The following table contains the Fermi velocity, density and volume per atom of 6 crystals of space group P4/mmm that contain tungsten. These values were obtained by calculation with r2SCAN, run in GPAW 26.7.0. Unlike the other columns, the mean atomic mass was taken from the formula rather than calculated.

| crystal | mean Fermi velocity (×10⁵ m/s) | mean atomic mass (u) | density (g/cm³) | volume per atom (Å³) |
|---|---|---|---|---|
| HfW | 4.984 | 181 | 16.133 | 18.65 |
| AlW | 8.053 | 105 | 11.422 | 15.32 |
| RuW | 6.269 | 142 | 15.984 | 14.80 |
| TiRu2W | 4.652 | 108 | 12.329 | 14.61 |
| CoCuW2 | 3.752 | 123 | 15.239 | 13.35 |
| CoRu2W | 4.092 | 111 | 13.915 | 13.27 |

Crystals with a higher Fermi velocity tended to have a larger volume per atom as well. One exception was AlW, whose Fermi velocity of 8.053 ×10⁵ m/s was higher than the 4.984 ×10⁵ m/s of HfW, while its volume per atom, 15.32 Å³, was smaller than that of HfW, 18.65 Å³.